The volume per atom and Debye temperature of crystals that contain indium

For this part of the work we calculated the volume per atom and Debye temperature of 12 crystals that contain indium, using vdW-DF-cx as implemented in SIESTA, and the results are collected in the table below. No calculation stands behind the mean atomic mass, which we obtained from the formula of each crystal.

```
crystal      structure  mean atomic mass (u)  volume per atom (Å³)  elastic Debye temperature (K)
InB3N4           P-43m                  25.4                  8.12                          885.4
Sc2AlInN4       P4/mmm                  36.0                 11.15                          746.8
Sc2GaInS6           R3                  46.7                 20.74                          328.7
Sc2GaInSe6          R3                  74.8                 24.09                          239.5
LiIn2Rh        Heusler                  84.9                 17.08                          278.4
In2CdSe4           I-4                  94.0                 28.32                          186.2
In2SbP           P-4m2                  95.6                 30.65                          224.6
InSe         NiAs type                  96.9                 25.80                          224.0
ScIn3       Cu3Au type                  97.4                 22.48                          224.9
LiIn2Pt        Heusler                 107.9                 17.88                          219.8
YIn3        Cu3Au type                 108.3                 24.15                          232.2
In2CdTe4           I-4                 121.8                 34.61                          151.8
```

On the whole, crystals with a higher Debye temperature tend to have a lower mean atomic mass, although the trend is not without exceptions. The comparison between YIn3 and In2CdSe4 runs the other way. Although the Debye temperature of YIn3 is higher, at 232.2 K against 186.2 K, its mean atomic mass is higher, at 108.3 u against 94.0 u. The Debye temperature ranges from 151.8 K for In2CdTe4 up to 885.4 K for InB3N4.